**Density, maximum atomic spin moment and volume per atom for a set of crystals that contain iron**

The table lists density, maximum atomic spin moment and volume per atom for 12 crystals that contain iron. All values were calculated with PBE in VASP.

```
crystal	density (g/cm³)	max. spin moment of an atom (μB)	volume per atom (Å³)
MnFe4CoO8 (F-43m)	5.6	4.1	9.830
Fe8CN (Fm-3m)	7.2	3.0	10.873
CaLaFe2O6 (Fm-3m)	5.7	2.8	11.182
Mn3Fe13 (P4/mmm)	8.2	2.3	11.250
Fe2Co2Ni (C2/m)	8.5	2.6	11.268
AlFeN2O8 (C2)	2.9	3.9	11.356
MnFeNi9Pt (P3m1)	9.9	3.4	11.612
Mn2FeGe (Ama2)	8.3	1.7	11.933
Fe4Pd (I4/mmm)	8.6	2.9	12.680
Fe4PdRu (Cmme)	9.2	2.7	12.983
FeCoPt2 (Pmmm)	15.2	3.0	13.774
GaFe2Cu2Ag3 (Pmmm)	8.9	2.7	14.724
```

- The volume per atom is largest for GaFe2Cu2Ag3 and smallest for MnFe4CoO8, at 14.724 Å³ and 9.830 Å³ respectively.
- As a rule, the entries with a larger volume per atom are also those with a higher density.
- AlFeN2O8 and Fe8CN go against this: AlFeN2O8 has the larger volume per atom of the two (11.356 Å³ against 10.873 Å³), yet its density is lower, 2.9 g/cm³ against 7.2 g/cm³.
- The mean atomic mass, in u, divided by the volume per atom, in Å³, gives the density once multiplied by 1.6605 to reach g/cm³.
- A mean volume per atom of 10.789 Å³ holds for the 3 crystals that contain oxygen, against 12.344 Å³ for the rest.
- Similar volumes per atom (11.268 Å³ for Fe2Co2Ni, 11.356 Å³ for AlFeN2O8) do not bring similar densities here: 8.5 g/cm³ against 2.9 g/cm³.

Whether each of these crystals can be made is not settled by such calculations, and some of them exist only on paper.